Volume per atom and formation energy of crystals that contain silver

The table covers 12 crystals that contain silver. Their volume per atom and formation energy were not measured but calculated, using PBE+D3(BJ) as implemented in CP2K.

| crystal | volume per atom (Å³) | formation energy (eV/atom) |
|---|---|---|
| LaAgSO (P4/nmm) | 18.440 | −2.0775 |
| LiAlAg2 (Heusler) | 15.005 | −0.2835 |
| Ag2GeO3 (Cmc2_1) | 14.396 | −0.7752 |
| Ag2SnPbSe4 (I-4) | 30.599 | −0.1833 |
| Ag2ClF (P4/mmm) | 18.090 | −0.6794 |
| Ag2HgGeS4 (I-4) | 23.088 | −0.3013 |
| NaAgCl2 (R-3m) | 21.528 | −1.2431 |
| Al3Ag2 (P-3m1) | 17.562 | 0.0918 |
| Sr2Ag2PbAs (P-6m2) | 27.519 | −0.5003 |
| AgAuPb8 (C222) | 28.986 | 0.0374 |
| CdAg2GeSe4 (P1) | 26.358 | −0.2298 |
| Li3Ag (P6_3/mmc) | 15.556 | −0.1478 |

Across these crystals, the formation energy and the volume per atom varied without any clear relation to each other. Of the crystals in the table, 3 contain lead. Their mean volume per atom was 29.035 Å³, against 18.891 Å³ for the others.